## Point defects in crystals that contain magnesium: maximum atomic spin moment and maximum gap near the Fermi level

Maximum atomic spin moment and maximum gap near the Fermi level were calculated for 7 point defects in crystals that contain magnesium with HSE06 in the unnamed plane-wave code and are collected below. Structures relaxed beforehand with r2SCAN.

```
crystal      crystal structure                             defect  max. spin moment of an atom (μB)  max. gap near the Fermi level (eV)
MgBe3O4                  I-42m         Ga-doped, cell of 64 atoms                               0.1                               5.622
MgSnO3                     R-3                             25% Al                               0.2                               4.275
Ba3MgTaNbO9               P3m1  Nb interstitial, cell of 31 atoms                               1.4                               2.129
Mg2Cd3Se5                I-4m2         Bi-doped, cell of 50 atoms                               0.3                               1.124
MgCo2O4                 spinel       Co vacancy, cell of 27 atoms                               0.4                               1.049
Mg3Nb6O11                P-3m1         Mo-doped, cell of 40 atoms                               0.7                               1.014
MgMnTeO6                  P312  Te interstitial, cell of 28 atoms                               2.6                               0.603
```

Of all entries, Ga-doped MgBe3O4 has the largest maximum gap near the Fermi level and the Te interstitial in MgMnTeO6 the smallest (5.622 eV and 0.603 eV). Where the maximum atomic spin moment is larger, the maximum gap near the Fermi level is mostly smaller. The Nb interstitial in Ba3MgTaNbO9 vs the Co vacancy in MgCo2O4: the maximum atomic spin moment of the Nb interstitial in Ba3MgTaNbO9 is larger (1.4 μB vs 0.4 μB), its maximum gap near the Fermi level larger (2.129 eV vs 1.049 eV). Contrary to the trend.